**Table of minimum direct gaps for crystals with the wurtzite structure**

For 8 crystals with the wurtzite structure I computed the minimum direct gaps with PBE. The calculations were carried out in FLEUR, and the table summarizes the results. The structures used here had been relaxed with PBEsol in advance. Unlike the other columns, the mean atomic mass is not a result of the calculations but is fixed by the formula.

```
crystal	minimum direct gap (eV)	mean atomic mass (u)
MgO	3.5	20
BeTe	2.8	68
AgH	2.1	54
CuH	1.4	32
CuI	1.3	95
AgCl	1.2	72
AgBr	1.1	94
AlSb	1.0	74
```

The mean atomic mass and the minimum direct gap broadly run against each other in this table. A higher mean atomic mass usually comes with a smaller minimum direct gap. The trend breaks down for BeTe relative to CuH. Its mean atomic mass is higher, at 68 u against 32 u, but its minimum direct gap is larger, at 2.8 eV against 1.4 eV.